# The elastic constant C44, lattice parameter a and longitudinal speed of sound of crystals with the rock-salt structure

Here are the elastic constant C44, lattice parameter a and longitudinal speed of sound I calculated for 12 crystals with the rock-salt structure, using MACE-MPA-0 as implemented in MACE.

\begin{tabular}{lrrr}
\hline
crystal & C44 (GPa) & a (Å) & longitudinal speed of sound (km/s) \\
\hline
NdSe & 10.88 & 5.9782 & 3.876 \\
LiI & 15.48 & 6.0513 & 2.978 \\
BaS & 20.99 & 6.4634 & 4.335 \\
LaS & 23.44 & 5.8776 & 4.890 \\
BaO & 32.24 & 5.5908 & 4.335 \\
SrO & 53.83 & 5.1976 & 5.742 \\
TiP & 63.72 & 4.9289 & 7.296 \\
TiB & 69.35 & 4.4985 & 8.691 \\
CaO & 78.37 & 4.8323 & 7.926 \\
MgO & 135.87 & 4.2565 & 9.299 \\
ScN & 177.41 & 4.5164 & 9.809 \\
HfC & 200.57 & 4.6506 & 6.678 \\
\hline
\end{tabular}

The lattice parameter a and the longitudinal speed of sound broadly run against each other here, so that a larger lattice parameter a usually comes with a lower longitudinal speed of sound. Not every pair fits, though. BaS has a lattice parameter a of 6.4634 Å and NdSe one of 5.9782 Å, so BaS is the one with the larger lattice parameter a, and still its longitudinal speed of sound of 4.335 km/s is higher than the 3.876 km/s of NdSe. The longitudinal speed of sound ranges from 2.978 km/s for LiI up to 9.809 km/s for ScN. Take MgO 9.299 km/s, CaO 7.926 km/s, SrO 5.742 km/s, BaO 4.335 km/s, where one element moves down its group and the rest stay the same. The longitudinal speed of sound goes down at every step.